Calculated values of minimum direct gaps are given for 13 crystals of space group P-3m1. The calculations used HSE06 in VASP. Each structure had first been relaxed with PBE+D3(BJ). Mean atomic masses are given for reference and follow from the formulae.

| crystal | mean atomic mass (u) | minimum direct gap (eV) |
|---|---|---|
| ScAl2N3 | 23.49 | 3.81 |
| CdH2O2 | 29.28 | 3.75 |
| Sc2Zn2S5 | 42.33 | 2.77 |
| Al2InN3 | 35.13 | 2.75 |
| YAl2N3 | 30.82 | 2.60 |
| SiSn3S8 | 53.39 | 2.26 |
| WTeS | 114.50 | 2.06 |
| PtSnS4 | 73.67 | 1.99 |
| Zn2Al2S5 | 38.34 | 1.82 |
| ZrHf2Se6 | 102.45 | 1.74 |
| Hf3Se2S4 | 91.29 | 1.73 |
| TiSn2S6 | 53.07 | 1.41 |
| HfTiS4 | 59.10 | 1.16 |

On the whole, the minimum direct gap falls as the mean atomic mass rises. Compare WTeS with TiSn2S6: the mean atomic mass is 114.50 u against 53.07 u, so higher for WTeS, while the minimum direct gap of WTeS is larger, 2.06 eV against 1.41 eV. SiSn3S8 and Zn2Al2S5 also run against the tendency. The mean atomic mass of SiSn3S8 is higher (53.39 u versus 38.34 u), but its minimum direct gap is larger than that of Zn2Al2S5 (2.26 eV versus 1.82 eV). Of the entries, 8 contain sulfur. Their mean minimum direct gap is 1.90 eV, compared with 2.93 eV for the others.